Crystals that contain titanium: densities of states near the Fermi level

For 7 crystals that contain titanium, we calculated the densities of states near the Fermi level with PBE, using ABINIT 10.8.3. The results are collected in the table below. All structures were first relaxed with LDA and then used as they were. Keep in mind that the mean atomic mass comes from the formula alone, not from the calculations.

| crystal | mean atomic mass (u) | DOS within 0.2 eV of the Fermi level (states/eV per atom) |
|---|---|---|
| HfTiNbN3 (P3m1) | 60 | 0.37 |
| HfTiWN3 (P3m1) | 75 | 0.43 |
| ZrTiTa2Si4 (Pmm2) | 77 | 0.48 |
| TiWSi4 (F222) | 57 | 0.32 |
| HfTiTaN3 (P3m1) | 75 | 0.37 |
| ZrTiW2Si4 (Pmm2) | 77 | 0.41 |
| Ti2Nb3N5 (P-6m2) | 44 | 0.48 |

In this table, the density of states near the Fermi level and the mean atomic mass show no clear relation.

Whether all of these crystals can be made is not something these calculations answer. Some of them exist only on paper.